### Calculated formation energy and mean nearest-neighbour distance of crystals that contain copper

The table below lists the formation energy and mean nearest-neighbour distance of 14 crystals that contain copper. All values were calculated with r2SCAN in VASP.

```
crystal	formation energy (eV/atom)	mean nearest-neighbour distance (Å)
LuCoCuP2 (I-4m2)	-0.7831	2.396
AlGaCu2Se2S2 (C2)	-0.7519	2.315
Cu2ZnSnS4 (I-42m)	-0.5812	2.320
NaCuH2S2 (Pm)	-0.5023	1.713
CdCu2SiSe4 (I-42m)	-0.4757	2.378
BaCu2AsP (P4mm)	-0.4323	2.497
Cu6SeS5 (Cm)	-0.2824	2.215
Ti2AlCu (P4/mmm)	-0.2520	2.733
CuBiSe2 (R-3m)	-0.2143	2.762
CuAgHgGeSe4 (Ama2)	-0.1911	2.445
CuAuSn2 (P3m1)	-0.0814	2.664
Al4Cu (I4/mmm)	-0.0725	2.679
MgCu2 (I4/mmm)	-0.0342	2.551
Cu3Bi (Fm-3m)	0.3571	2.746
```

Looking down the table, one sees that the mean nearest-neighbour distance mostly follows the formation energy: crystals with a higher formation energy usually have a larger mean nearest-neighbour distance. A comparison of Cu6SeS5 with LuCoCuP2 runs against this tendency: Cu6SeS5 has a higher formation energy (-0.2824 eV/atom against -0.7831 eV/atom), and yet its mean nearest-neighbour distance, 2.215 Å, is smaller than the 2.396 Å of LuCoCuP2. Of all entries, Cu3Bi shows the highest formation energy, at 0.3571 eV/atom, while LuCoCuP2 shows the lowest formation energy, at -0.7831 eV/atom. Calculations of this kind do not show whether all of these crystals can be made, and some of them exist only on paper.